### Calculated maximum zone-centre phonon frequency without LO shift, lattice parameter a and density for crystals of space group Pm that contain oxygen

For 7 crystals of space group Pm that contain oxygen we calculated the maximum zone-centre phonon frequency without LO shift, lattice parameter a and density with SevenNet-l3i5+D3(BJ), using SevenNet, and the results are collected in the table below.

```
crystal,"max. phonon at Γ, no LO shift (cm⁻¹)",a (Å),density (g/cm³)
BaSrTe2O6,711.22,4.42,5.464
ZnSn5O6,477.61,6.01,5.983
CsNaH2O2,3723.49,4.55,2.919
KNaH2O2,3721.31,3.84,2.004
Si2GeSnO8,895.34,4.37,5.571
SiGePb2O8,807.16,4.55,7.897
Li2C2SN2O,2235.01,3.91,1.605
```

On the whole, crystals with a higher density tend to have a lower maximum zone-centre phonon frequency without LO shift, although the trend is not without exceptions. CsNaH2O2 and Li2C2SN2O run against this tendency. Although the density of CsNaH2O2 is higher, 2.919 g/cm³ as against 1.605 g/cm³, its maximum zone-centre phonon frequency without LO shift (3723.49 cm⁻¹) is higher than that of Li2C2SN2O (2235.01 cm⁻¹). At one end of the range sits CsNaH2O2, whose maximum zone-centre phonon frequency without LO shift is 3723.49 cm⁻¹, and at the other end sits ZnSn5O6, with 477.61 cm⁻¹.